We report the distance to the site's neighbours, maximum gap near the Fermi level and change in volume per atom of 8 point defects in crystals that contain sulfur. The values were obtained from PBEsol calculations in VASP.

```
crystal      crystal structure                      defect  mean distance to neighbours (Å)  max. gap near the Fermi level (eV)  change in volume (%)
ZnS                     P6_3mc  As-doped, cell of 48 atoms                            2.381                                 1.6                 0.621
HfTiSn2S8                 C2/m                     12.5% N                            2.075                                 0.4                −6.021
Zn4Se3S                     Cm                    8.33% As                            2.393                                 1.2                −0.114
K2Sb4S7                   C2/c  Si-doped, cell of 26 atoms                            2.142                                 0.7                −1.582
Li2NbAgS4                P-42m                      25% Br                            2.804                                 1.6                 2.938
ZnCd4Se2S3                 R3m                      25% Al                            2.401                                 0.2                −3.079
Zn3SeS2                     Cm                    12.5% Sb                            2.548                                 0.9                 3.087
Zn3Cd3Se2S4               P3m1  Ga-doped, cell of 36 atoms                            2.460                                 0.9                −0.247
```

Crystals with a larger change in volume per atom tend to have a larger distance to the site's neighbours as well. As-doped ZnS and ZnCd4Se2S3 with 25% Al run against this tendency. As-doped ZnS has the larger change in volume per atom of the two (0.621 % against −3.079 %), yet its distance to the site's neighbours is smaller (2.381 Å against 2.401 Å). Across the table, the distance to the site's neighbours spans from 2.075 Å for HfTiSn2S8 with 12.5% N up to 2.804 Å for Li2NbAgS4 with 25% Br.